The entries of the following table give the formation energy and minimum optical phonon frequency of 19 crystals of two elements, as computed with LDA in CP2K 2026.2.

```
crystal	structure	formation energy (eV/atom)	min. optical phonon at Γ (cm⁻¹)
BN	R3m	-1.574	750.33
Si3N4	P6_3/m	-1.493	179.78
ZrSe	NiAs type	-1.465	173.48
MoSe2	R3m	-0.680	172.53
ZrMo2	cubic Laves	-0.123	170.89
TiO2	I4_1/amd	-3.401	151.58
NiAs	NiAs type	-0.299	119.94
Ge3N4	P6_3/m	-0.471	112.83
Ti2N	rutile	-1.695	80.30
SiGe5	I-4m2	0.008	77.44
Si5Sn	P3m1	0.098	69.62
In4C3	R-3m	1.055	62.66
Bi2Te3	R-3m	-0.205	43.51
SiSn	P6_3mc	0.147	37.44
InTe	R3m	-0.318	33.93
Si5Sn3	Amm2	0.140	27.96
Si5Pb3	Amm2	0.299	17.51
InTe	I4/mcm	-0.269	-39.84
AlGa	Cmcm	0.119	-55.15
```

At 750.33 cm⁻¹, the minimum optical phonon frequency of BN is highest among these crystals, and at -55.15 cm⁻¹, that of AlGa is lowest. Sorting the crystals by formation energy reveals a general tendency for the minimum optical phonon frequency to be lower where the formation energy is higher. The trend does not hold for every pair. For In4C3 the formation energy is 1.055 eV/atom, higher than the -0.269 eV/atom of InTe (I4/mcm), but the minimum optical phonon frequency of In4C3 is 62.66 cm⁻¹, which is higher than the -39.84 cm⁻¹ found for InTe (I4/mcm). Negative entries in the phonon frequencies listed here should be read as imaginary frequencies, and their presence means that the structure is not stable in the form considered.